## The ionisation energy, band gap and electron affinity of single layers

For 8 single layers we list here the ionisation energy, band gap and electron affinity, which were obtained from calculations with HSE06@PBE, carried out in GPAW 26.7.0. The crystal structures used here had been relaxed beforehand with rev-vdW-DF2.

| crystal | ionisation energy (eV) | band gap (eV) | electron affinity (eV) |
|---|---|---|---|
| ZnCl2 | 8.9 | 6.05 | 2.84 |
| PbCl2 | 8.0 | 4.05 | 3.99 |
| TlF | 6.6 | 4.56 | 2.02 |
| GeI2 | 6.2 | 2.87 | 3.37 |
| ZrSe2 | 6.0 | 1.30 | 4.70 |
| TlI | 5.7 | 3.41 | 2.28 |
| Ge2Sb2Se5 | 5.4 | 0.88 | 4.54 |
| GeC | 5.2 | 2.84 | 2.40 |

The band gaps range from 0.88 eV for Ge2Sb2Se5 up to 6.05 eV for ZnCl2. The ionisation energy broadly follows the band gap, so that crystals whose band gap is larger tend to have an ionisation energy that is higher too. The tendency does not hold everywhere. Compared with PbCl2, TlF has the larger band gap (4.56 eV against 4.05 eV) but an ionisation energy that is lower, 6.6 eV against 8.0 eV. Grouping the crystals shows a mean band gap of 2.20 eV for the 3 that contain germanium, set against 3.87 eV for all the others.